Calculated band gap, density, effective electron mass and volume per atom of crystals of four elements

Using VASP 6.6.1 and OFR2, we obtained the band gap, density, effective electron mass and volume per atom of 13 crystals of four elements, listed in the table that follows. These results say nothing about whether every crystal here can be made. Some are known only from calculations.

\begin{tabular}{lrrrr}
\hline
crystal & band gap (eV) & density (g/cm³) & electron mass (mₑ) & volume per atom (Å³) \\
\hline
KMg4As2P (P4/mmm) & 1.3 & 2.74 & 0.410 & 23.987 \\
Be2SiGeAs4 (I-4) & 0.7 & 4.51 & 0.316 & 19.257 \\
Nb2GaInO8 (P2) & 3.2 & 6.09 & 1.316 & 11.329 \\
Zn2SiSnO6 (R3) & 2.1 & 6.29 & 0.244 & 9.861 \\
MgPb2SeS2 (P-3m1) & 0.4 & 6.78 & 0.274 & 23.752 \\
HfZn2SiO6 (R3) & 3.6 & 7.25 & 0.359 & 9.919 \\
Hf2SiGeO8 (I-4m2) & 5.0 & 7.31 & 0.558 & 11.093 \\
Ba2TaAsO6 (Fm-3m) & 2.3 & 7.37 & 0.652 & 14.116 \\
Nb4Co4SiGe3 (P-43m) & 1.1 & 7.94 & 0.258 & 14.864 \\
LiTa2AgO6 (R3) & 2.3 & 8.31 & 1.010 & 11.438 \\
HgPb2SeS2 (P-3m1) & 0.3 & 8.45 & 0.209 & 24.826 \\
Zr4PdPt3Ge4 (P-43m) & 1.0 & 9.71 & 0.962 & 19.205 \\
Hf4PdPt3Ge4 (P-43m) & 1.0 & 12.45 & 0.867 & 18.846 \\
\hline
\end{tabular}

Of all the entries, HgPb2SeS2 reaches the largest volume per atom (24.826 Å³), while Zn2SiSnO6 has the smallest volume per atom (9.861 Å³). As a rule, though not a strict one, the band gap decreases as the volume per atom increases. Compare Nb2GaInO8 and Zn2SiSnO6. Nb2GaInO8 has the larger volume per atom, 11.329 Å³ against 9.861 Å³, yet the band gap of Nb2GaInO8, at 3.2 eV, is larger than the 2.1 eV of Zn2SiSnO6.